With SevenNet-l3i5 in SevenNet, the shear modulus and elastic constant C12 were calculated for 13 crystals of four elements, and the table collects the results.

```
crystal      structure  shear modulus (GPa)  C12 (GPa)
AlCoCuIr         I-4m2                42.55        228
Ta4V2C3N3        P-62m               124.14        161
Nb2CoNiSi2        R-3m                44.11        158
FeCo6RuSi8          R3                72.40        152
Ba3TaRu2O9      P4/mmm                67.76        118
Y2ScAlN4        I4/mmm               110.39        105
LiLaTa2O6       P4/mmm                48.02        101
KLaSn2O6        P4/mmm                81.37         77
Mg4NbInO8          I-4                28.73         70
Zr4Ti4Ag3Hg       I4mm                29.94         69
LaZnSbO         P4/nmm                16.77         57
AlAg2BSe4          I-4                16.06         52
LiSiBSe4           I-4                17.45         11
```

Where the elastic constant C12 is higher, the shear modulus is mostly higher too. A counterexample is AlCoCuIr, whose elastic constant C12 of 228 GPa is higher than the 105 GPa of Y2ScAlN4, while its shear modulus, 42.55 GPa, is lower than the 110.39 GPa found for Y2ScAlN4.

Also contrary to the tendency, Nb2CoNiSi2 has a higher elastic constant C12 than KLaSn2O6, 158 GPa compared with 77 GPa, while its shear modulus, at 44.11 GPa, is lower than the 81.37 GPa found for KLaSn2O6. Although the elastic constant C12 of Ta4V2C3N3 (161 GPa) is close to that of Nb2CoNiSi2 (158 GPa), their shear modulus differs clearly: 124.14 GPa against 44.11 GPa.